Minimum direct gaps for crystals of space group P2_1/c

Calculations with revPBE in GPAW 26.7.0 supplied the minimum direct gaps shown here for 6 crystals of space group P2_1/c. Geometries come from an earlier relaxation with PBE. Values of mean atomic mass follow from the formula alone.

```
crystal  mean atomic mass (u)  minimum direct gap (eV)
ZrO2                     41.1                      3.5
HfGeO4                   52.5                      2.4
LiCoF4                   23.6                      0.5
HfO2                     70.2                      4.2
TiGeO4                   30.7                      1.5
SiGeO4                   27.5                      2.7
```

Crystals with a larger minimum direct gap mostly have a higher mean atomic mass as well, though not without exceptions. Consider ZrO2 and HfGeO4. Although the minimum direct gap of ZrO2 is larger (3.5 eV against 2.4 eV), its mean atomic mass is lower: 41.1 u against 52.5 u.